Formation energy, density and volume per atom across crystals that contain ruthenium

Using VASP 6.6.1 with PBE, we obtained the formation energy, density and volume per atom of 11 crystals that contain ruthenium, listed in the table below.

| crystal | formation energy (eV/atom) | density (g/cm³) | volume per atom (Å³) |
|---|---|---|---|
| ZrRuP (P-62m) | -1.13 | 8.045 | 15.361 |
| CoPd2RuSi8 (P2/m) | -0.31 | 5.492 | 15.056 |
| RhRu2 (CdI2 type) | 0.05 | 12.157 | 13.889 |
| Ru3WO8 (P2/m) | -1.29 | 7.773 | 10.949 |
| Zr4Pt3RuSi4 (Pm) | -1.11 | 9.787 | 16.452 |
| CoNiRu2Si8 (P4mm) | -0.35 | 5.346 | 14.091 |
| Ta2Ru2CN3 (P3m1) | 0.03 | 11.023 | 11.638 |
| RuMoSiGe (Pmm2) | -0.19 | 8.791 | 14.059 |
| MnRu3 (P4/mmm) | 0.05 | 11.062 | 13.440 |
| TiRuGe2O8 (Imm2) | -1.78 | 5.663 | 10.316 |
| Ni2RuSi6 (Immm) | -0.38 | 5.123 | 13.935 |

The volume per atom spans from 10.316 Å³ for TiRuGe2O8 to 16.452 Å³ for Zr4Pt3RuSi4. Knowing the density of a crystal here says little about its volume per atom. Density follows directly from two quantities: mean atomic mass and volume per atom. Their ratio, in u per Å³, times 1.6605 is the density in g/cm³. Averaged over the 5 crystals that contain silicon, the volume per atom is 14.719 Å³. The remaining crystals average 12.599 Å³.

Because PBE usually overestimates volumes slightly, the densities it gives tend to be slightly low.